### On the distance to the site's neighbours and change in volume per atom of silver-doped crystals

The following table gives the distance to the site's neighbours and change in volume per atom of 10 silver-doped crystals. Every value in it was calculated with PET-OMat-S in UPET.

| crystal | crystal structure | defect | mean distance to neighbours (Å) | change in volume (%) |
|---|---|---|---|---|
| Au | fcc | Ag-doped, cell of 27 atoms | 2.93 | -0.027 |
| Fe | bcc | Ag-doped, cell of 32 atoms | 2.56 | 2.571 |
| Cd5Se4S | R3m | Ag-doped, cell of 30 atoms | 2.64 | -0.470 |
| Cu2ZnSnSe4 | I-42m | Ag-doped, cell of 32 atoms | 2.61 | 1.646 |
| Cr2CuS4 | spinel | Ag-doped, cell of 28 atoms | 2.42 | 2.503 |
| CaMgF4 | Cmmm | Ag-doped, cell of 24 atoms | 2.30 | 3.758 |
| Cd2HgTe2Se | P3m1 | Ag-doped, cell of 24 atoms | 2.74 | -1.057 |
| CoRh | R-3m | Ag-doped, cell of 32 atoms | 2.68 | 0.946 |
| SrCu3Sn4O12 | Im-3 | Ag-doped, cell of 40 atoms | 2.14 | 1.329 |
| TiSi | Pnma | Ag-doped, cell of 32 atoms | 2.67 | 1.677 |

Where the change in volume per atom is larger, the distance to the site's neighbours is mostly smaller. Not every pair fits. For Ag-doped Fe and Ag-doped SrCu3Sn4O12 the change in volume per atom is 2.571 % and 1.329 %, the distance to the site's neighbours 2.56 Å and 2.14 Å, so Ag-doped Fe has the larger distance to the site's neighbours in spite of its larger change in volume per atom. At one end of the range in distance to the site's neighbours stands Ag-doped Au with 2.93 Å, at the other Ag-doped SrCu3Sn4O12 with 2.14 Å. Splitting the table into the 3 crystals that contain copper and the rest, I find mean values of distance to the site's neighbours of 2.39 Å and 2.65 Å.